Calculations with PBE0 in the unnamed code gave the distance to the site's neighbours, maximum gap near the Fermi level and change in volume per atom listed here for 10 point defects in crystals that contain oxygen.

| crystal | crystal structure | defect | mean distance to neighbours (Å) | max. gap near the Fermi level (eV) | change in volume (%) |
|---|---|---|---|---|---|
| Y2CN2O2 | P6_3/mmc | Si-doped, cell of 42 atoms | 1.57 | 4.03 | 1.8 |
| CaGe2O5 | Pbam | Si-doped, cell of 32 atoms | 1.75 | 5.66 | -1.5 |
| CaTiGeO5 | C2/c | Ga-doped, cell of 32 atoms | 1.83 | 3.57 | 1.3 |
| ZrO2 | P4_2/nmc | Pd-doped, cell of 48 atoms | 1.99 | 4.36 | 0.8 |
| SrTiO3 | I4/mcm | Mo-doped, cell of 40 atoms | 2.00 | 1.73 | 1.0 |
| CaTa4O11 | P6_322 | Zr-doped, cell of 32 atoms | 2.08 | 2.94 | 2.3 |
| In2O3 | R-3c | 3.57% Au | 2.21 | 2.36 | 0.1 |
| Sr2NbAlO6 | Fm-3m | S-doped, cell of 40 atoms | 2.26 | 4.75 | 4.2 |
| LiNbO3 | R3c | Au-doped, cell of 40 atoms | 2.55 | 4.40 | 3.2 |
| SrLu2O4 | Cmcm | In-doped, cell of 28 atoms | 2.63 | 2.04 | 0.2 |

The maximum gap near the Fermi level and the distance to the site's neighbours show no clear relation in this table. Of the crystals, 3 contain strontium. Their mean distance to the site's neighbours is 2.30 Å, compared with 2.00 Å for the remainder.